### Calculated elastic constant C11 and elastic constant C44 of crystals of space group Pm-3m that contain carbon

The table covers 12 crystals of space group Pm-3m that contain carbon. Their elastic constant C11 and elastic constant C44 were obtained from calculations with PBEsol in Quantum ESPRESSO. Mean atomic masses are taken from the chemical formula, not calculated.

\begin{tabular}{lrrr}
\hline
crystal & C11 (GPa) & C44 (GPa) & mean atomic mass (u) \\
\hline
La3AlC & 109.28 & 33.6 & 91.1 \\
MgSc3C & 134.59 & 63.4 & 34.2 \\
Sc3CdC & 143.33 & 67.1 & 51.9 \\
MgMn3C & 215.23 & 51.8 & 40.2 \\
Sc3SnC & 243.23 & 80.9 & 53.1 \\
Sc3GaC & 249.54 & 82.9 & 43.3 \\
Ta3AlC & 254.84 & 11.5 & 116.4 \\
YRh3C & 351.37 & 83.9 & 81.9 \\
MgNi3C & 355.31 & 41.0 & 42.5 \\
Mn3InC & 386.22 & 105.2 & 58.3 \\
Sc4CN3 & 391.74 & 141.9 & 29.2 \\
Zr4C3N & 525.35 & 168.0 & 51.9 \\
\hline
\end{tabular}

Where the elastic constant C11 is higher, the elastic constant C44 is usually higher too. Ta3AlC has a higher elastic constant C11 than MgSc3C, 254.84 GPa against 134.59 GPa, but a lower elastic constant C44, 11.5 GPa against 63.4 GPa. This runs against the trend. A further exception: MgNi3C has the higher elastic constant C11 (355.31 GPa against 243.23 GPa for Sc3SnC), yet its elastic constant C44 is lower (41.0 GPa against 80.9 GPa). In the table, La3AlC has the lowest elastic constant C11, 109.28 GPa, and Zr4C3N the highest, 525.35 GPa.